### Comparison of effective electron mass, effective hole mass and band gap across crystals that contain oxygen

Calculations with PBE+rVV10L in VASP 6.6.1 gave the effective electron mass, effective hole mass and band gap of the 8 crystals that contain oxygen shown below. The structures used here are those obtained by relaxation with PBEsol. The mean atomic mass follows directly from each formula and is not a calculated quantity.

\begin{tabular}{lrrrrr}
\hline
crystal & structure & electron mass (mₑ) & hole mass (mₑ) & band gap (eV) & mean atomic mass (u) \\
\hline
Li3PO4 & I4/mmm & 1.058 & 1.44 & 2.6 & 14.5 \\
La2Y2ScAl3O12 & P-4 & 0.722 & 1.10 & 3.5 & 38.7 \\
Li3AsO4 & I4/mmm & 0.996 & 1.34 & 1.5 & 20.0 \\
NaLiI2O6 & Pc & 0.826 & 1.55 & 2.2 & 38.0 \\
Li3SbO4 & I4/mmm & 0.588 & 1.24 & 1.9 & 25.8 \\
SnO2 & rutile & 0.179 & 1.41 & 0.9 & 50.2 \\
HfCd2GeO6 & R3 & 0.278 & 2.24 & 2.2 & 57.2 \\
ZrGeO4 & Pmma & 0.407 & 2.20 & 2.4 & 38.0 \\
\hline
\end{tabular}

Of all entries, Li3PO4 has the largest effective electron mass, at 1.058 mₑ. SnO2 has the smallest, at 0.179 mₑ. Where the effective electron mass is larger, the mean atomic mass is mostly lower. An exception is La2Y2ScAl3O12. With a larger effective electron mass than ZrGeO4 (0.722 mₑ and 0.407 mₑ), it has the higher mean atomic mass (38.7 u and 38.0 u). Crystals that contain lithium, 4 in number, show a mean effective electron mass of 0.867 mₑ, while the others show 0.396 mₑ. In the series Li3PO4 1.058 mₑ, Li3AsO4 0.996 mₑ, Li3SbO4 0.588 mₑ, only one element changes, moving down its group, and the effective electron mass decreases each time.